**Table of manganese vacancies: maximum atomic spin moment and density of states near the Fermi level**

This table covers 9 manganese vacancies. For each, the maximum atomic spin moment and density of states near the Fermi level were computed with r2SCAN. The unnamed code was used. Before these calculations, the structures had been relaxed with PBEsol.

\begin{tabular}{lrrrr}
\hline
crystal & crystal structure & defect & max. spin moment of an atom (μB) & DOS within 0.4 eV of the Fermi level (states/eV per atom) \\
\hline
MnCuSb & I-4m2 & Mn vacancy, cell of 23 atoms & 4.11 & 0.25 \\
LiMnAs & P4/nmm & Mn vacancy, cell of 23 atoms & 3.81 & 0.20 \\
MnInNi2 & Heusler & Mn vacancy, cell of 31 atoms & 3.78 & 0.55 \\
MnFeNiPt & P4mm & Mn vacancy, cell of 31 atoms & 3.76 & 0.59 \\
MnInO3 & P6\_3/mmc & Mn vacancy, cell of 29 atoms & 3.06 & 0.08 \\
Mn2GaCo4Si & R-3m & Mn vacancy, cell of 31 atoms & 2.97 & 0.56 \\
MnCoSb6 & C2/m & Mn vacancy, cell of 31 atoms & 2.90 & 0.35 \\
CsMn2P2 & I4/mmm & Mn vacancy, cell of 24 atoms & 2.10 & 0.43 \\
MnP & Pnma & Mn vacancy, cell of 31 atoms & 1.94 & 0.45 \\
\hline
\end{tabular}

For these crystals, the density of states near the Fermi level cannot be told from the maximum atomic spin moment. No clear relation is found. A close pair in maximum atomic spin moment is formed by the Mn vacancy in LiMnAs and the Mn vacancy in MnInNi2, with 3.81 μB and 3.78 μB. In density of states near the Fermi level they are clearly apart: 0.20 states/eV per atom and 0.55 states/eV per atom. The density of states near the Fermi level ranges from 0.08 states/eV per atom for the Mn vacancy in MnInO3 to 0.59 states/eV per atom for the Mn vacancy in MnFeNiPt.